Crystals of 5 elements: volume per atom, band gap and formation energy

For 9 crystals of 5 elements, volume per atom, band gap and formation energy were computed with SIESTA at the BLYP level and are collected below. No calculation enters the mean atomic mass, which is fixed by the formula.

\begin{tabular}{lrrrr}
\hline
crystal & mean atomic mass (u) & volume per atom (Å³) & band gap (eV) & formation energy (eV/atom) \\
\hline
NaLiTaNbO6 (C2) & 39.98 & 13.8 & 3.7 & -2.7728 \\
KNaTaNbO6 (R3) & 43.19 & 13.3 & 2.2 & -2.8017 \\
SrCaTiSnO6 (Pmmm) & 39.03 & 13.4 & 2.1 & -2.7361 \\
YAl2Ga4InN8 (Cm) & 40.54 & 13.3 & 1.5 & -0.8386 \\
HfTiAlCuO6 (R3) & 41.29 & 11.0 & 1.1 & -2.8110 \\
Al2GaIn3Cu6O12 (P-31m) & 43.39 & 13.1 & 0.4 & -1.4636 \\
AlGa2In3Cu6O12 (P-31m) & 45.17 & 13.3 & 0.3 & -1.3350 \\
MnFeCo2Ni2Pt2 (Pmmm) & 92.02 & 13.2 & 0.0 & -0.1610 \\
Ca2Mg2CdCuS6 (P31m) & 41.42 & 23.4 & 0.0 & -1.3002 \\
\hline
\end{tabular}

The data show a tendency for band gap to be smaller where mean atomic mass is higher. Compared with YAl2Ga4InN8, KNaTaNbO6 has a higher mean atomic mass (43.19 u versus 40.54 u) and yet a larger band gap (2.2 eV versus 1.5 eV). Crystals that contain copper (4 in total) have a mean band gap of 0.5 eV, against 1.9 eV for the others.